Take 9 crystals of four elements. Their density and bulk modulus, as listed below, were obtained from LDA calculations in CP2K. The mean atomic mass is given by the composition. The calculations do not produce it.

\begin{tabular}{lrrrr}
\hline
crystal & structure & mean atomic mass (u) & density (g/cm³) & bulk modulus (GPa) \\
\hline
AgBiSbI & R3m & 141.4 & 8.0 & 40.85 \\
Rb2BiAsO6 & Fm-3m & 55.1 & 6.7 & 73.95 \\
Cd2HgTe2Se & P3m1 & 126.6 & 6.6 & 48.17 \\
GeSnTeSe & P4/mmm & 99.5 & 6.4 & 57.88 \\
Cd4TeSeS2 & P3m1 & 90.0 & 5.5 & 55.67 \\
GaB3Sb2P2 & Cmm2 & 51.0 & 5.2 & 111.86 \\
Zn2CdSeS2 & I-4m2 & 64.4 & 5.0 & 73.40 \\
Al2GaSbAs2 & P3m1 & 65.9 & 4.5 & 65.63 \\
AlGa2As2P & P3m1 & 57.9 & 4.5 & 79.03 \\
\hline
\end{tabular}

Now compare the bulk modulus with the mean atomic mass. Crystals whose bulk modulus is higher mostly have a lower mean atomic mass. This is a tendency, not a strict rule. Compare GeSnTeSe with Cd4TeSeS2. The bulk modulus is 57.88 GPa for GeSnTeSe and 55.67 GPa for Cd4TeSeS2. The mean atomic mass is 99.5 u for GeSnTeSe and 90.0 u for Cd4TeSeS2. So here the trend breaks, since the mean atomic mass of GeSnTeSe is higher.